**Minimum direct gap and effective hole mass across crystals that contain nitrogen**

The table lists the minimum direct gap and effective hole mass of 10 crystals that contain nitrogen, calculated with r2SCAN in VASP 6.6.1. The mean atomic mass does not come from the calculations. It follows directly from the formula.

| crystal | minimum direct gap (eV) | mean atomic mass (u) | hole mass (mₑ) |
|---|---|---|---|
| NaSbN2 (R-3m) | 2.5 | 43.2 | 1.795 |
| ScGaIn4N6 (Cm) | 1.3 | 54.8 | 0.470 |
| Y3Al3Ga2N8 (Pm) | 2.3 | 37.4 | 1.490 |
| ScAl3N4 (P-43m) | 4.2 | 22.7 | 2.012 |
| Al2GaIn5N8 (Cm) | 0.9 | 50.6 | 0.378 |
| AlIn2N3 (P3m1) | 0.7 | 49.8 | 0.362 |
| Al5In3N8 (P3m1) | 0.8 | 37.0 | 0.714 |
| Sc2AlIn2N5 (R-3m) | 2.3 | 41.7 | 0.648 |
| Y2Sc3AlN6 (Cm) | 0.9 | 35.3 | 0.517 |
| Al5As2P2N (R3m) | 0.4 | 36.1 | 0.334 |

At 4.2 eV, the minimum direct gap of ScAl3N4 is the largest in the set. Al5As2P2N has the smallest, 0.4 eV. The minimum direct gap and the effective hole mass mostly increase together across the table. The trend fails for ScGaIn4N6 against Al5In3N8: ScGaIn4N6 leads in minimum direct gap (1.3 eV against 0.8 eV), but its effective hole mass is smaller (0.470 mₑ against 0.714 mₑ).